Entries: 10 crystals of space group P4/mmm that contain silver. Columns: density and mean nearest-neighbour distance, as calculated with r2SCAN in VASP.

```
crystal   density (g/cm³)  mean nearest-neighbour distance (Å)
AgHgO                 9.9                               2.2652
LiAgO                 6.1                               2.0748
NaAgCl2               3.9                               2.7731
FeAgPt2              15.2                               2.7502
LiAg2Sn               7.8                               2.9359
TiAg3                 9.0                               2.8546
AgSbTe2               7.1                               3.0267
In4Ni3Ag              9.5                               2.7386
Ag2ClF                6.2                               2.5428
InAg2Au              11.9                               2.8996
```

Of all entries, AgSbTe2 has the largest mean nearest-neighbour distance at 3.0267 Å, while LiAgO has the smallest at 2.0748 Å. This table shows no consistent relation between the mean nearest-neighbour distance and the density. With almost equal mean nearest-neighbour distance, 2.7731 Å for NaAgCl2 and 2.7386 Å for In4Ni3Ag, the two still differ clearly in density, at 3.9 g/cm³ and 9.5 g/cm³.